Minimum direct gaps for a set of crystals that contain oxygen

For 9 crystals that contain oxygen, we collect here the minimum direct gaps as obtained from evGW0@r2SCAN calculations carried out in VASP 6.6.1. The crystal structures entering these calculations had been relaxed with HSE06 in a prior step. The mean atomic mass listed in the table follows from the formula alone and was not computed.

```
crystal             minimum direct gap (eV)  mean atomic mass (u)
SrCaSn2O6 (P4/mmm)                     4.06                 46.11
Ca2PbO4 (I4/mmm)                       3.33                 50.19
SrSnO3 (Imma)                          4.09                 50.87
CaTiO3 (I4/mcm)                        4.44                 27.19
BaCaSn2O6 (P4/mmm)                     3.60                 51.08
Ta2O5 (C2/c)                           5.19                 63.13
BaCaSnO4 (Cmc2_1)                      4.98                 51.44
BaCu2O2 (I4_1/amd)                     2.16                 59.28
Ca2SnO4 (I4/mmm)                       5.67                 37.55
```

Within this table, the mean atomic mass and the minimum direct gap show no clear relation to each other. The largest minimum direct gap in the table belongs to Ca2SnO4 (5.67 eV), and the smallest to BaCu2O2 (2.16 eV).